# Crystals that contain chlorine: net spin moment per atom and band gap

For 8 crystals that contain chlorine, net spin moment per atom and band gap were computed. The method was LDA, and the program was CP2K. The table shows the results. These calculations start from structures relaxed with another method, PBEsol. The mean atomic mass is not a calculated result. It follows from the formula.

```
crystal,structure,mean atomic mass (u),net moment per atom (μB),band gap (eV)
Cs4MoPbCl12,R-3m,70,0.000,0.0
Tl4MoPbCl12,R-3m,86,0.000,0.0
K4MoPbCl12,R-3m,49,0.000,0.0
Cs4NiAs2Cl12,R-3m,61,0.105,0.7
CrP4H12ICl2,C2/m,19,0.150,1.2
CrAs4H12ICl2,C2/m,28,0.150,1.4
Cs4MnAs2Cl12,R-3m,61,0.263,1.7
TiCl2,fluorite,40,0.667,0.6
```

Split the table by whether the crystals contain lead. The 3 that do have a mean band gap of 0.0 eV. The others have a mean of 1.1 eV. Crystals with a larger band gap mostly have a larger net spin moment per atom as well. CrAs4H12ICl2 and TiCl2 break the trend. The band gap is larger for CrAs4H12ICl2 (1.4 eV) than for TiCl2 (0.6 eV). The net spin moment per atom is smaller for CrAs4H12ICl2 (0.150 μB) than for TiCl2 (0.667 μB).